This table reports the formation energy, mean nearest-neighbour distance and lattice parameter c of 9 crystals of space group Cmmm that contain carbon, calculated with SevenNet-l3i5 using SevenNet 0.13.0.

\begin{tabular}{lrrr}
\hline
crystal & formation energy (eV/atom) & mean nearest-neighbour distance (Å) & c (Å) \\
\hline
ZrTi2C & -0.5191 & 2.147 & 3.11 \\
Ti3CrC2N2 & -1.0679 & 2.103 & 3.03 \\
Hf2Ti2CN & -0.9757 & 2.163 & 3.19 \\
ZrHf2C3 & -0.9526 & 2.332 & 4.67 \\
TiTa3C4 & -0.7449 & 2.215 & 3.15 \\
Zr4CN & -0.9109 & 2.277 & 3.34 \\
Ta3NbC4 & -0.6046 & 2.237 & 3.17 \\
Ta3VC4 & -0.5718 & 2.193 & 3.13 \\
Hf4CN & -0.9403 & 2.253 & 3.28 \\
\hline
\end{tabular}

Across the table, the lattice parameter c ranges from 3.03 Å for Ti3CrC2N2 to 4.67 Å for ZrHf2C3. Crystals with a larger lattice parameter c tend to have a larger mean nearest-neighbour distance as well. One deviation concerns Hf2Ti2CN and TiTa3C4, where the lattice parameter c is larger for Hf2Ti2CN (3.19 Å, compared with 3.15 Å for TiTa3C4) but the mean nearest-neighbour distance of Hf2Ti2CN (2.163 Å) is smaller than that of TiTa3C4 (2.215 Å).